# Exercise: formation energy, maximum zone-centre phonon frequency without LO shift, minimum optical phonon frequency and density for a set of crystals of space group P3m1

We calculated the formation energy, maximum zone-centre phonon frequency without LO shift, minimum optical phonon frequency and density for 12 crystals of space group P3m1 with PET-OMAD-S in UPET. The results are given in the table.

```
crystal      formation energy (eV/atom)  max. phonon at Γ, no LO shift (cm⁻¹)  min. optical phonon at Γ (cm⁻¹)  density (g/cm³)
Cd3SeS2                          -0.604                                   288                               31              5.1
Mg3SeS2                          -1.343                                   362                               47              2.5
InCuAu2Sb                        -0.028                                   165                               43             11.7
CdSn2Se2S                        -0.460                                   197                               59              6.2
Zn3Pb3Se5S                       -0.474                                   270                              -26              6.2
MgSnAs2                          -0.217                                   324                               46              4.4
AlInAsP                          -0.315                                   378                               62              4.3
AlIn5Sb4As2                      -0.104                                   339                               24              5.4
VAlC2                             0.151                                   729                              148              4.1
AlGa2P3                          -0.457                                   432                               69              3.5
Ga3In2BN6                        -0.228                                  1099                              -74              6.2
AlGa5Sb6                         -0.123                                   318                               28              5.3
```

The formation energy was highest for VAlC2 and lowest for Mg3SeS2, with values of 0.151 eV/atom and -1.343 eV/atom. Sorting the crystals by formation energy left their density values in no recognisable order. For the 4 entries that contain selenium, the mean formation energy came to -0.720 eV/atom, whereas the other entries gave -0.165 eV/atom.

Where the table listed a negative phonon frequency, that frequency was in fact imaginary, and so the structure was not stable in the form that was computed.